Calculated values of band gap, ionisation energy and electron affinity are given for 12 films with (11-20) faces. All calculations were carried out in the unnamed code at the HSE06 level. The crystal structures used here had been relaxed beforehand with PBEsol.

```
crystal             crystal structure                    film  band gap (eV)  ionisation energy (eV)  electron affinity (eV)
BaNiF6(11-20)                       –  11 Å, F at the surface           3.69                  10.541                   6.850
MgPbO3(11-20)                     R3c                   5.4 Å           2.05                   7.787                   5.739
La2MgHfO6(11-20)                    –  11 Å, O at the surface           5.18                   6.725                   1.545
LiCuBrCl(11-20)                  P3m1                  11.6 Å           4.01                   6.593                   2.586
MgZn4Se4S(11-20)                  R3m                   8.0 Å           3.22                   6.486                   3.268
GaIn3N4(11-20)                    R3m                   3.4 Å           2.21                   6.078                   3.867
CdHgTeS(11-20)                    R3m                   8.7 Å           1.70                   5.848                   4.144
Hg2TeSe(11-20)                   P3m1                   6.7 Å           1.74                   5.730                   3.988
CdPbSeS(11-20)                    R3m                   8.3 Å           2.42                   5.699                   3.278
Al2SbP(11-20)                     R3m                   6.2 Å           0.53                   5.493                   4.958
AlInSbAs(11-20)                  P3m1                   6.5 Å           1.24                   5.457                   4.215
Hg5Ge3Sn2S5(11-20)                  –  9 Å, Sn at the surface           0.88                   4.744                   3.868
```

The band gap and the ionisation energy largely increase together: the higher the ionisation energy, the larger the band gap in most cases. One deviation is found for MgPbO3(11-20) and MgZn4Se4S(11-20). The ionisation energy is 7.787 eV for MgPbO3(11-20) and 6.486 eV for MgZn4Se4S(11-20), while the band gap is 2.05 eV and 3.22 eV, so the band gap of MgPbO3(11-20) is smaller despite its higher ionisation energy. An additional exception is observed when BaNiF6(11-20) is compared with La2MgHfO6(11-20). The ionisation energy of BaNiF6(11-20) is higher (10.541 eV against 6.725 eV), whereas its band gap (3.69 eV) is smaller than that of La2MgHfO6(11-20) (5.18 eV). A mean band gap of 3.48 eV is obtained for the 3 crystals that contain magnesium, compared with 2.05 eV for the others.